This table contains calculated values of the energy above the bulk, ionisation energy and band gap for 13 sheets that contain selenium. The calculations were made with r2SCAN+rVV10 in the unnamed code.

\begin{tabular}{lrrrr}
\hline
crystal & form & energy above the bulk (J/m²) & ionisation energy (eV) & band gap (eV) \\
\hline
In2SeS & 2 layers & 0.244 & 6.125 & 1.66 \\
PbSeO3 & 3 layers & 0.961 & 5.995 & 3.54 \\
Ga3SeS2 & 2 layers & 0.255 & 5.959 & 2.31 \\
HfSe2 & 2 layers & 0.314 & 5.888 & 0.88 \\
AgBiP2Se6 & 2 layers & 0.281 & 5.742 & 1.78 \\
In2Se3 & single layer & 0.177 & 5.711 & 1.68 \\
MoSeS & 2 layers & 0.364 & 5.521 & 1.23 \\
VCrP2Se8 & 2 layers & 0.286 & 5.344 & 0.33 \\
Ag2WSe4 & single layer & 0.315 & 5.311 & 1.32 \\
WMoSe4 & 2 layers & 0.380 & 5.309 & 1.36 \\
MoSe2 & 4 layers & 0.383 & 5.252 & 1.11 \\
BiSb5Te6Se3 & single layer & 0.299 & 5.177 & 0.86 \\
Sn3Se3S & 2 layers & 0.516 & 4.945 & 0.31 \\
\hline
\end{tabular}

Crystals with a larger band gap tend to have a higher ionisation energy as well. An exception is WMoSe4: its band gap is larger than that of HfSe2 (1.36 eV against 0.88 eV), yet its ionisation energy is lower (5.309 eV against 5.888 eV). In addition, MoSe2 deviates from the tendency when compared with VCrP2Se8. Its band gap is larger (1.11 eV compared with 0.33 eV), whereas its ionisation energy is lower than that of VCrP2Se8 (5.252 eV compared with 5.344 eV). An ionisation energy of 6.125 eV is calculated for In2SeS, the highest value in the table. The lowest, 4.945 eV, belongs to Sn3Se3S.